### Volume per atom and minimum direct gap across crystals of two elements

This data set contains 8 crystals of two elements. For each, VASP with PBE+SOC provides the calculated volume per atom and minimum direct gap.

| crystal | structure | volume per atom (Å³) | minimum direct gap (eV) |
|---|---|---|---|
| MgTe | rock salt | 26.675 | 1.8 |
| GaP | zinc blende | 20.862 | 1.6 |
| InP | zinc blende | 26.415 | 0.4 |
| SiGe | Pmm2 | 22.122 | 0.6 |
| BP | zinc blende | 11.746 | 3.3 |
| Cu2O | Pn-3m | 13.327 | 0.4 |
| OsSi | P2_13 | 13.753 | 0.3 |
| AlP | zinc blende | 20.860 | 3.1 |

Across these crystals, the volume per atom and the minimum direct gap do not relate in any obvious pattern. The table's largest volume per atom belongs to MgTe (26.675 Å³), its smallest to BP (11.746 Å³). With volumes per atom of 20.862 Å³ and 20.860 Å³, GaP and AlP are almost alike in this respect. Their minimum direct gaps, 1.6 eV and 3.1 eV, are not. The volume per atom rises steadily as one element moves down its group: BP 11.746 Å³, AlP 20.860 Å³, GaP 20.862 Å³, InP 26.415 Å³.